We consider here 11 crystals of space group Pmm2, whose minimum optical phonon frequency, Young's modulus, density and Debye temperature were computed with PET-OMAD-S in UPET and are listed in the table that follows.

```
crystal     min. optical phonon at Γ (cm⁻¹)  Young's modulus (GPa)  density (g/cm³)  elastic Debye temperature (K)
In6Sb3AsP2                               32                   57.3              5.5                            214
In4SbAs2P                                40                   61.4              5.5                            225
ScAuTeS                                  56                   74.0              7.6                            234
Ag5PdSn2                                 57                   88.7             10.4                            228
TaNb3Bi4                                 36                  113.0             12.0                            223
ZrNbSiGe                                 56                  117.1              6.9                            326
Ti2WMoSi4                               124                  172.2              7.1                            415
TaWMo2N4                                116                  384.4             12.6                            526
ZrTiTa2N4                               127                  389.3             11.0                            565
Ta2NbVC4                                 75                  403.6             11.0                            577
Ta3VW2N6                                112                  492.2             14.3                            566
```

The extremes of minimum optical phonon frequency are found in ZrTiTa2N4 (127 cm⁻¹) and In6Sb3AsP2 (32 cm⁻¹). On the whole, crystals with a higher Debye temperature also have a higher minimum optical phonon frequency, though the tendency is not without exceptions. Compare Ta2NbVC4 with Ti2WMoSi4: the Debye temperature is higher for Ta2NbVC4 (577 K, against 415 K), whereas the minimum optical phonon frequency is lower (75 cm⁻¹, against 124 cm⁻¹). Those crystals that contain nitrogen, 3 in number, average 118 cm⁻¹ in minimum optical phonon frequency, whereas the rest average 60 cm⁻¹.

It should be borne in mind that such calculations say nothing about whether every one of these crystals can be synthesised. Some are purely hypothetical.